**Calculated band gap, transverse speed of sound and Young's modulus for crystals of space group P-43m that contain arsenic**

The table lists 8 crystals of space group P-43m that contain arsenic. For each one it gives the band gap, transverse speed of sound and Young's modulus. All values were calculated with PBE in VASP.

| crystal | band gap (eV) | transverse speed of sound (km/s) | Young's modulus (GPa) |
|---|---|---|---|
| Sn3As4 | 0.4 | 1.9 | 51 |
| In4AsP3 | 0.2 | 2.5 | 76 |
| Ga4SbAs3 | 0.0 | 2.6 | 88 |
| Li4Zn3CdAs4 | 0.3 | 2.8 | 89 |
| Al3InAs4 | 1.1 | 2.9 | 89 |
| Al4As3P | 1.4 | 3.5 | 104 |
| Al4AsP3 | 1.3 | 4.1 | 114 |
| Ga4AsP3 | 1.2 | 3.4 | 119 |

The band gap is largest for Al4As3P (1.4 eV) and smallest for Ga4SbAs3 (0.0 eV). Compare the band gap and transverse speed of sound columns. Mostly, where the band gap is larger, the transverse speed of sound is higher too.

Take Sn3As4 and Ga4SbAs3. The band gap of Sn3As4 is larger (0.4 eV vs. 0.0 eV), but its transverse speed of sound is lower (1.9 km/s vs. 2.6 km/s). This goes against the trend. Take the 3 crystals that contain aluminium. On average, their band gap is 1.3 eV. The other crystals average 0.4 eV.